I calculated the volume per atom and density of 9 crystals that contain sulfur with LDA, using the unnamed code, and the values are collected below. I list the mean atomic mass for reference. It comes from the formula, not from the calculations.

```
crystal,structure,mean atomic mass (u),volume per atom (Å³),density (g/cm³)
Cu2SnS3,Cc,57.00,18.934,4.999
HfSeS,P3m1,96.51,22.023,7.277
ZrWS4,P-6m2,67.22,18.881,5.911
HfS2,CdI2 type,80.87,20.740,6.475
CdNiS2,Fd-3m,58.81,15.379,6.350
Pb3TeS2,Cmmm,135.55,27.684,8.131
In2S3,R-3,65.16,22.171,4.880
Sb4Te4SeS,Pm,110.85,28.888,6.372
NbMo3Se2S6,P3m1,60.92,17.795,5.685
```

The mean atomic mass and the density tend to go together: a higher mean atomic mass mostly comes with a higher density. An exception to this tendency: In2S3 has a mean atomic mass of 65.16 u, above the 58.81 u of CdNiS2, but its density (4.880 g/cm³) is lower than that of CdNiS2 (6.350 g/cm³). In2S3 is less dense than CdNiS2 even though its atoms are heavier. The reason is that they take up more room, with a volume per atom of 22.171 Å³ against 15.379 Å³.